**The band gaps of crystals of space group P-4m2**

Listed below are 15 crystals of space group P-4m2 together with their band gaps, as calculated in FLEUR MaX-R8.1 at the WC level. Note for reference: the atomic positions and cells were relaxed with r2SCAN before these calculations were run. The column of mean atomic masses needs no calculation, since it comes straight from the formula.

| crystal | mean atomic mass (u) | band gap (eV) |
|---|---|---|
| InCuSe2 | 84.1 | 0.000 |
| MgCd3O4 | 53.2 | 0.163 |
| GaBN2 | 27.1 | 3.051 |
| LuNbO4 | 55.3 | 1.407 |
| ZnHgS2 | 82.5 | 0.394 |
| Zn2SeS | 60.4 | 1.457 |
| GaInSb2 | 107.0 | 0.000 |
| AlInAs2 | 72.9 | 0.563 |
| Ga2AsP | 61.3 | 0.961 |
| GaInP2 | 61.6 | 0.798 |
| SiSnC2 | 42.7 | 1.054 |
| GaInAs2 | 83.6 | 0.000 |
| MgZnSe2 | 61.9 | 1.694 |
| TaSiGe2 | 88.6 | 0.000 |
| Fe3Co3Pt2 | 91.8 | 0.000 |

There is a tendency, rather than a strict rule, for a larger band gap to accompany a lower mean atomic mass. One case running against this is MgZnSe2, whose band gap (1.694 eV) exceeds that of MgCd3O4 (0.163 eV) while its mean atomic mass (61.9 u) is higher than that of MgCd3O4 (53.2 u).